**Computed change in volume per atom and distance to the site's neighbours for point defects in crystals that contain sulfur**

All entries in the table come from PBE+D3(BJ) calculations in GPAW and give the change in volume per atom and distance to the site's neighbours of 14 point defects in crystals that contain sulfur.

<table>
<tr><th>crystal</th><th>crystal structure</th><th>defect</th><th>change in volume (%)</th><th>mean distance to neighbours (Å)</th></tr>
<tr><td>Ga4Te3S</td><td>P3m1</td><td>16.7% As</td><td>-3.35</td><td>2.462</td></tr>
<tr><td>HfSnS4</td><td>P-3m1</td><td>25% Al</td><td>-2.83</td><td>2.454</td></tr>
<tr><td>TaWSe2S2</td><td>P3m1</td><td>V-doped, cell of 24 atoms</td><td>-1.19</td><td>2.455</td></tr>
<tr><td>W3MoS8</td><td>Pmm2</td><td>P-doped, cell of 24 atoms</td><td>-0.90</td><td>2.419</td></tr>
<tr><td>In4TeSe2S</td><td>P3m1</td><td>P-doped, cell of 32 atoms</td><td>-0.68</td><td>2.544</td></tr>
<tr><td>WMoTeS3</td><td>P-6m2</td><td>As-doped, cell of 36 atoms</td><td>-0.35</td><td>2.540</td></tr>
<tr><td>SnSeS</td><td>P-3m1</td><td>12.5% Ta</td><td>-0.10</td><td>2.550</td></tr>
<tr><td>TaS2</td><td>P6_3/mmc</td><td>25% Cl</td><td>0.69</td><td>2.524</td></tr>
<tr><td>Sn4Se3S5</td><td>P3m1</td><td>16.7% Br</td><td>1.27</td><td>2.950</td></tr>
<tr><td>GeSn4Se5S5</td><td>P3m1</td><td>20% Cl</td><td>1.59</td><td>2.833</td></tr>
<tr><td>V2SeS3</td><td>P3m1</td><td>8.33% Br</td><td>1.70</td><td>2.541</td></tr>
<tr><td>Ga4Se3S</td><td>P3m1</td><td>6.25% Pb</td><td>2.30</td><td>2.752</td></tr>
<tr><td>ZrHfSeS3</td><td>P3m1</td><td>I-doped, cell of 24 atoms</td><td>3.19</td><td>2.944</td></tr>
<tr><td>TiSnS4</td><td>P-3m1</td><td>25% Cl</td><td>4.37</td><td>2.790</td></tr>
</table>

Ga4Te3S with 16.7% As sits at the bottom of the change in volume per atom range with -3.35 %, and TiSnS4 with 25% Cl at the top with 4.37 %. Crystals with a larger distance to the site's neighbours tend to have a larger change in volume per atom as well.

Exceptions exist. One is Ga4Te3S with 16.7% As, whose distance to the site's neighbours of 2.462 Å is larger than the 2.419 Å of P-doped W3MoS8, while its change in volume per atom of -3.35 % is smaller than the -0.90 % of P-doped W3MoS8. The comparison of P-doped In4TeSe2S with TaS2 with 25% Cl also runs against the tendency. P-doped In4TeSe2S has a larger distance to the site's neighbours, 2.544 Å compared with 2.524 Å, while its change in volume per atom, -0.68 %, is smaller than that of TaS2 with 25% Cl, 0.69 %. The 3 crystals that contain tellurium have a mean change in volume per atom of -1.46 %, the others one of 0.92 %.